### Calculated volume per atom and density for crystals that contain tin

For 6 crystals that contain tin, the volume per atom and density were computed at the PBE level with Quantum ESPRESSO 7.5. The values are given in the table.

| crystal | volume per atom (Å³) | density (g/cm³) |
|---|---|---|
| Cs4SnPI3 (P-6m2) | 58.473 | 3.4 |
| Si6SnPb (R3m) | 24.271 | 4.2 |
| SiGeSn3C3 (R3m) | 17.463 | 5.9 |
| CdSn2Pb3S6 (Pm) | 25.567 | 6.3 |
| SrZrHfSnO6 (R3m) | 14.723 | 6.5 |
| HfAl2SnO6 (P4/mmm) | 10.335 | 7.2 |

Of the crystals listed, HfAl2SnO6 had the highest density (7.2 g/cm³) and Cs4SnPI3 the lowest (3.4 g/cm³). Across the table, the density mostly decreased where the volume per atom increased.

One deviation concerned CdSn2Pb3S6 and Si6SnPb. Although CdSn2Pb3S6 had the larger volume per atom, with 25.567 Å³ against 24.271 Å³, its density (6.3 g/cm³) was higher than that of Si6SnPb (4.2 g/cm³). Despite a larger volume per atom, CdSn2Pb3S6 was denser than Si6SnPb. This was explained by the heavier atoms of CdSn2Pb3S6, with a mean atomic mass of 96.98 u compared with 61.80 u, as density is mean atomic mass over volume per atom.